The table below gives change in volume per atom and density of states near the Fermi level for 15 point defects in crystals that contain silicon, all calculated with PBEsol using VASP.

| crystal | crystal structure | defect | change in volume (%) | DOS within 0.4 eV of the Fermi level (states/eV per atom) |
|---|---|---|---|---|
| Si2GeC | Cm | 25% N | 5.31 | 0.15 |
| YNi2Si2 | I4/mmm | Al-doped, cell of 25 atoms | 1.19 | 0.61 |
| Ti4AlSi3 | Pm | 16.7% Ga | 1.29 | 0.56 |
| ZrTi2PdSi4 | Pm | 25% Ge | 2.57 | 0.49 |
| Si4GeC3 | Amm2 | Sb-doped, cell of 32 atoms | 1.05 | 0.11 |
| NiSi | Pnma | 25% As | 4.04 | 0.37 |
| TaNbSi2 | Pmm2 | 12.5% Ga | 0.17 | 0.44 |
| PdPt3Si4 | Pm | 8.33% Ni, +1% biaxial strain in the (010) plane | -1.08 | 0.27 |
| Co3NiSi8 | I4/mmm | 6.25% Ge | 0.93 | 0.26 |
| Si8GeC3 | P3m1 | P-doped, cell of 36 atoms | 4.06 | 0.22 |
| MnSi | P2_13 | 6.25% Zn | 0.96 | 0.77 |
| NiWSi | Amm2 | 8.33% Au | 2.04 | 0.60 |
| HfCo2Si2 | I4/mmm | Ru-doped, cell of 25 atoms | 1.78 | 0.53 |
| HfNiSi2 | Pmn2_1 | 25% Al | 5.44 | 0.43 |
| TaNbSi3C5 | P3m1 | 20% N | -1.31 | 0.31 |

Of all entries, HfNiSi2 with 25% Al has the largest change in volume per atom, at 5.44 %, and TaNbSi3C5 with 20% N has the smallest, at -1.31 %. I looked for a link between density of states near the Fermi level and change in volume per atom here and did not find a clear one. The 3 crystals that contain germanium have a mean change in volume per atom of 3.47 %. The others average 1.50 %.